### Overview of formation energy and mean nearest-neighbour distance for crystals of space group I-4m2

This page gives calculated formation energy and mean nearest-neighbour distance for 12 crystals of space group I-4m2. The calculations were done in UPET at the PET-OMat-S level. The mean atomic mass is not a calculated result. It follows directly from the formula.

```
crystal,mean atomic mass (u),formation energy (eV/atom),mean nearest-neighbour distance (Å)
GaGeSbSe4,83,-0.1801,2.6396
GeSb2Se4,90,-0.1535,2.8191
ZrMnOsW,130,-0.0893,2.7288
LaMnCoGe2,80,-0.5344,2.5865
GeBi2Te4,143,-0.0533,3.0533
HfTiSi2S8,45,-0.8701,2.2080
BaCoNiAs2,81,-0.6183,2.5657
GeSn3C2,75,0.6891,2.3174
Ge4C,61,0.4163,2.2676
V2GeTe4,98,-0.0762,2.7601
BaFeHgAs2,109,-0.2698,2.8400
GeSn,96,0.1625,2.8839
```

The largest mean nearest-neighbour distance in the table belongs to GeBi2Te4 (3.0533 Å), the smallest mean nearest-neighbour distance to HfTiSi2S8 (2.2080 Å). On the whole, the mean atomic mass and the mean nearest-neighbour distance go up together: a higher mean atomic mass tends to come with a larger mean nearest-neighbour distance. ZrMnOsW and GeSn do not follow this. The mean atomic mass of ZrMnOsW is higher (130 u versus 96 u), but its mean nearest-neighbour distance of 2.7288 Å is smaller than the 2.8839 Å of GeSn.

Calculations like these don't tell us whether all of these crystals can actually be made, and some of them exist only on paper.